Table: volume per atom, elastic constant C11 and Young's modulus of crystals that contain aluminium

This table covers 14 crystals that contain aluminium. It shows volume per atom, elastic constant C11 and Young's modulus. These were computed with SevenNet-l3i5, using SevenNet.

```
crystal,structure,volume per atom (Å³),C11 (GPa),Young's modulus (GPa)
AlGa3Sb2As2,P-4m2,26.8,84.5,61.5
AlGa3In2As6,P3m1,25.7,94.4,70.2
Al4GaAs5,R3m,23.7,109.8,79.1
Al3AsP2,P3m1,21.6,142.6,98.3
Al8NiCuW2,P4/mmm,17.7,146.4,130.2
Al5Ni,I4/mcm,15.7,138.1,82.1
Ta4AlGeC2,P-6m2,14.5,265.3,196.2
Al2Cu2Rh,R3m,13.8,209.9,131.6
Ta5AlSiC3,R3m,13.6,285.9,215.4
Ti3Ta3Al2C4,P3m1,13.1,319.1,225.2
LuScAl2O6,P3m1,11.9,292.4,120.7
AlInCu3O6,R3m,11.7,185.3,52.9
AlFe3O6,R3,10.1,248.0,214.7
AlGaO3,cubic perovskite,9.8,249.5,126.3
```

Compare volume per atom and elastic constant C11. In most cases, the crystal with the larger volume per atom has the lower elastic constant C11. Ta4AlGeC2 and AlInCu3O6 are one exception. The volume per atom of Ta4AlGeC2 is larger (14.5 Å³ against 11.7 Å³). But its elastic constant C11 is higher (265.3 GPa against 185.3 GPa).

Compare LuScAl2O6 and AlInCu3O6. The volume per atom is almost equal (11.9 Å³, 11.7 Å³). The elastic constant C11 is not (292.4 GPa, 185.3 GPa). 4 crystals here contain arsenic. Their mean volume per atom is 24.4 Å³. For the others, it is 13.2 Å³.